Elastic constant C33, volume per atom, shear modulus and elastic constant C13 of crystals that contain hafnium

We report the elastic constant C33, volume per atom, shear modulus and elastic constant C13 of 15 crystals that contain hafnium. The values were obtained from PET-MAD-S 1.6+D3(BJ) calculations in UPET 0.3.1.

```
crystal     structure  C33 (GPa)  volume per atom (Å³)  shear modulus (GPa)  C13 (GPa)
HfSnO4        P-42_1m     439.60                 12.24                105.2     158.14
Hf3Si3N8         R-3m     491.16                 10.59                 87.1     139.55
HfSiC2         P6_3mc     290.73                 12.98                 77.0     108.31
Ba2Hf2N3F3      P-4m2     229.08                 15.35                 73.9      68.95
HfSiC2           P3m1     394.27                 12.97                 70.5      92.43
HfO2         P4_2/nmc     331.88                 11.02                 70.1      66.79
HfSe2       CdI2 type      62.22                 25.09                 27.8      11.10
ZrHfTi2S8        P3m1      46.09                 20.81                 26.9      11.76
HfSnSe2S2       P-3m1      52.35                 24.07                 25.4      10.81
ZrHf2Se3S3       P3m1      31.95                 23.91                 23.3       8.98
HfPI             P3m1      39.21                 27.05                 22.0       7.53
HfSnSe3S         P3m1      40.42                 25.01                 21.4      11.05
HfSn3SeS7        P3m1      31.88                 23.26                 21.1      11.16
Hf3TiSe4S4       P3m1      17.39                 22.84                 20.8      10.13
HfTiS4            I-4      28.10                 26.19                  8.3      15.82
```

A higher elastic constant C13 generally goes with a smaller volume per atom, although not in every case. A departure from this pattern appears for HfTiS4 and Hf3TiSe4S4. The elastic constant C13 is higher for HfTiS4 (15.82 GPa) than for Hf3TiSe4S4 (10.13 GPa), yet the volume per atom is larger for HfTiS4 (26.19 Å³) than for Hf3TiSe4S4 (22.84 Å³).

Of all crystals listed, HfSnO4 has the highest elastic constant C13 (158.14 GPa), while HfPI has the lowest elastic constant C13 (7.53 GPa). The mean elastic constant C13 is 113.43 GPa among the 3 crystals that contain silicon and 32.69 GPa among the others.